### Crystals that contain aluminium, calculated band gaps

We ran LDA calculations in CP2K for 19 crystals that contain aluminium. The table shows the resulting band gaps. All calculations start from structures relaxed with r2SCAN. The column for mean atomic mass comes from the formula alone.

<table>
<tr><th>crystal</th><th>structure</th><th>mean atomic mass (u)</th><th>band gap (eV)</th></tr>
<tr><td>Al2GaIn3Sb4As2</td><td>C2</td><td>92.1</td><td>0.00</td></tr>
<tr><td>AlGa2Sb2As</td><td>F222</td><td>80.8</td><td>0.00</td></tr>
<tr><td>Al4GaB3Sb8</td><td>Cm</td><td>74.0</td><td>0.00</td></tr>
<tr><td>AlGaInAs3</td><td>P6_3mc</td><td>72.7</td><td>0.00</td></tr>
<tr><td>Al3Ga2As5</td><td>R3m</td><td>59.5</td><td>0.87</td></tr>
<tr><td>Al5InAs6</td><td>P3m1</td><td>58.3</td><td>0.95</td></tr>
<tr><td>Al4SbAs3</td><td>Cm</td><td>56.8</td><td>1.01</td></tr>
<tr><td>AlIn2Cu3O6</td><td>C2/m</td><td>45.3</td><td>0.68</td></tr>
<tr><td>Al2In2BP5</td><td>Cm</td><td>44.9</td><td>0.74</td></tr>
<tr><td>InAlN2</td><td>P3m1</td><td>42.5</td><td>0.66</td></tr>
<tr><td>Sc4AlIn3N8</td><td>Pm</td><td>41.5</td><td>1.01</td></tr>
<tr><td>Sc3AlIn2N6</td><td>P2/m</td><td>39.6</td><td>0.87</td></tr>
<tr><td>YAl2GaN4</td><td>C2/m</td><td>33.6</td><td>1.71</td></tr>
<tr><td>Ti3AlN2</td><td>P6_3/mmc</td><td>33.1</td><td>0.00</td></tr>
<tr><td>GaAlN2</td><td>R3m</td><td>31.2</td><td>2.75</td></tr>
<tr><td>Sc3Al3Ga2N8</td><td>Pm</td><td>29.2</td><td>2.76</td></tr>
<tr><td>YScAl2O6</td><td>P-3m1</td><td>28.4</td><td>3.88</td></tr>
<tr><td>AlPO4</td><td>P6_422</td><td>20.3</td><td>5.47</td></tr>
<tr><td>Al2B3N5</td><td>R3m</td><td>15.6</td><td>2.78</td></tr>
</table>

In this table, the mean atomic mass tends to drop as the band gap rises. An example against the trend: Al5InAs6 has a band gap of 0.95 eV, Ti3AlN2 one of 0.00 eV. The mean atomic mass of Al5InAs6 is 58.3 u, which is higher than 33.1 u for Ti3AlN2. Among the entries, 3 contain oxygen. Their band gap averages 3.34 eV, while the other crystals average 1.01 eV.